The mean nearest-neighbour distance, shear modulus and density given here for 14 crystals that contain mercury are calculated values (Stillinger-Weber, LAMMPS 22 Jul 2025). The mean atomic mass in the table is determined by the composition alone and is not an output of the calculations.

\begin{tabular}{lrrrrr}
\hline
crystal & structure & mean nearest-neighbour distance (Å) & shear modulus (GPa) & mean atomic mass (u) & density (g/cm³) \\
\hline
Hg8Te7Se & Pmm2 & 2.7560 & 14.81 & 161.1 & 8.11 \\
Hg6TeS5 & P3m1 & 2.5536 & 20.82 & 124.3 & 7.84 \\
HgS & wurtzite & 2.5366 & 24.23 & 116.3 & 7.69 \\
CdHg3Te3Se & Cm & 2.7166 & 17.03 & 147.0 & 7.58 \\
CdHg4S5 & I-4m2 & 2.5340 & 27.25 & 107.5 & 7.12 \\
Cd2Hg6SeS7 & Cm & 2.5363 & 27.08 & 108.2 & 7.07 \\
Cd2HgTe2Se & I-4m2 & 2.7203 & 20.48 & 126.6 & 6.63 \\
Cd4Hg2Te5Se & P3m1 & 2.7539 & 19.09 & 130.6 & 6.61 \\
Zn2HgTe2Se & I-4m2 & 2.5918 & 20.65 & 110.9 & 6.58 \\
Zn3Hg2TeSe2S2 & Pm & 2.4615 & 23.40 & 94.7 & 6.40 \\
Cd3HgTe3S & Pm & 2.6697 & 20.75 & 119.1 & 6.29 \\
ZnCd4HgTe3Se3 & Cm & 2.6359 & 23.54 & 111.3 & 6.19 \\
Zn7HgTe2Se6 & Amm2 & 2.4949 & 29.84 & 86.7 & 5.79 \\
ZnCd2HgS4 & P3m1 & 2.4524 & 35.33 & 77.4 & 5.46 \\
\hline
\end{tabular}

The shear modulus ranges from 14.81 GPa for Hg8Te7Se to 35.33 GPa for ZnCd2HgS4. A higher mean atomic mass is mostly accompanied by a lower shear modulus in this table.

Although the mean atomic mass of Hg6TeS5 (124.3 u) is higher than that of Zn2HgTe2Se (110.9 u), the shear modulus of Hg6TeS5 (20.82 GPa) is higher than that of Zn2HgTe2Se (20.65 GPa). A further exception is HgS: its mean atomic mass of 116.3 u is higher than that of Zn3Hg2TeSe2S2 (94.7 u), yet its shear modulus of 24.23 GPa is higher than that of Zn3Hg2TeSe2S2 (23.40 GPa). Averaged over the 10 crystals that contain tellurium, the shear modulus is 21.04 GPa, while the other crystals give a mean of 28.47 GPa.